Listed are 10 crystals of space group Pmmm together with their net spin moments per atom. The values were calculated in SIESTA with LDA. Relaxation of the crystal structures had been carried out beforehand with PBEsol. No calculation enters the mean atomic mass, which is determined by the formula of each crystal.

```
crystal      net moment per atom (μB)  mean atomic mass (u)
MnCoPt2                           0.0                   126
Co4PdPt3                          1.1                   116
MnCoPd2                           0.0                    82
MnNi5PdPt                         0.8                    81
Ni3Pd                             0.6                    71
Fe2Ni5Pd                          1.2                    64
Mn2FeNi12Pd                       1.0                    61
Mn2FeCoNi12                       1.1                    58
MnCoNi2                           0.0                    58
TaMnB4                            0.0                    47
```

For this set of crystals, knowing the mean atomic mass gives little indication of the net spin moment per atom. Although the mean atomic mass of MnCoPd2 (82 u) is close to that of MnNi5PdPt (81 u), their net spin moment per atom values, 0.0 μB and 0.8 μB, are distinctly different. The calculations do not show that every one of these crystals can be produced, and a number of them are purely hypothetical.